# The densities of states near the Fermi level of crystals of three elements

This table brings together 6 crystals of three elements and reports their densities of states near the Fermi level, which we compute with LDA in Quantum ESPRESSO 7.5. A prior relaxation with rVV10 supplies the crystal structures for these calculations. The mean atomic mass does not come from the calculations but follows directly from the formula.

| crystal | mean atomic mass (u) | DOS within 0.2 eV of the Fermi level (states/eV per atom) |
|---|---|---|
| HgGeSe2 (P-6m2) | 107.79 | 0.3 |
| CdGeSe2 (P-6m2) | 85.75 | 0.5 |
| V2Pb2Te5 (P-3m1) | 128.25 | 0.9 |
| V2Ge2Te5 (P-3m1) | 98.35 | 0.9 |
| ZnCoSe2 (P-4m2) | 70.56 | 1.0 |
| CoCuSe2 (P-4m2) | 70.11 | 1.1 |

Of all entries, CoCuSe2 shows the highest density of states near the Fermi level (1.1 states/eV per atom), while HgGeSe2 shows the lowest (0.3 states/eV per atom). Crystals with a higher density of states near the Fermi level tend to have a lower mean atomic mass.

One exception involves V2Pb2Te5 and CdGeSe2. Although V2Pb2Te5 has the higher density of states near the Fermi level, with 0.9 states/eV per atom against 0.5 states/eV per atom, its mean atomic mass of 128.25 u is higher than that of CdGeSe2, 85.75 u. A mean density of states near the Fermi level of 0.6 states/eV per atom characterizes the 3 crystals that contain germanium, while the remaining crystals average 1.0 states/eV per atom.